## Computed minimum direct gap, mean nearest-neighbour distance and density across crystals that contain gallium

Calculated minimum direct gap, mean nearest-neighbour distance and density are given for 11 crystals that contain gallium, using PBEsol+D3(BJ) as implemented in GPAW 26.7.0.

\begin{tabular}{lrrrr}
\hline
crystal & structure & minimum direct gap (eV) & mean nearest-neighbour distance (Å) & density (g/cm³) \\
\hline
LiGaO2 & Cmmm & 2.7 & 1.8951 & 4.0 \\
Ga2InN3 & P3m1 & 0.4 & 1.9829 & 6.4 \\
AlGa2P3 & P3m1 & 2.0 & 2.3522 & 3.6 \\
Al2GaAsP2 & P3m1 & 1.7 & 2.3662 & 3.5 \\
AlGa2InP4 & P-4m2 & 1.3 & 2.3777 & 4.0 \\
Ga2SeS & P3m1 & 1.1 & 2.3934 & 4.8 \\
Ga4SbP3 & P-43m & 0.4 & 2.4040 & 4.7 \\
Ga4TeSeS2 & P3m1 & 0.2 & 2.4215 & 5.0 \\
AlGa2As3 & I-4m2 & 1.0 & 2.4386 & 4.8 \\
GaIn2AsP2 & P3m1 & 0.2 & 2.4545 & 5.1 \\
AlGaSbAs & P3m1 & 0.4 & 2.4918 & 4.9 \\
\hline
\end{tabular}

The data show a tendency for minimum direct gap to be smaller where mean nearest-neighbour distance is larger. For AlGa2InP4 and Ga2InN3, the trend is reversed: 2.3777 Å against 1.9829 Å in mean nearest-neighbour distance, but 1.3 eV against 0.4 eV in minimum direct gap, so the minimum direct gap of AlGa2InP4 is larger.

An additional deviation involves AlGaSbAs and Ga4TeSeS2. Despite a larger mean nearest-neighbour distance of 2.4918 Å against 2.4215 Å for Ga4TeSeS2, AlGaSbAs has a minimum direct gap of 0.4 eV, which is larger than the value of 0.2 eV for Ga4TeSeS2. The largest mean nearest-neighbour distance in the table belongs to AlGaSbAs (2.4918 Å), the smallest to LiGaO2 (1.8951 Å).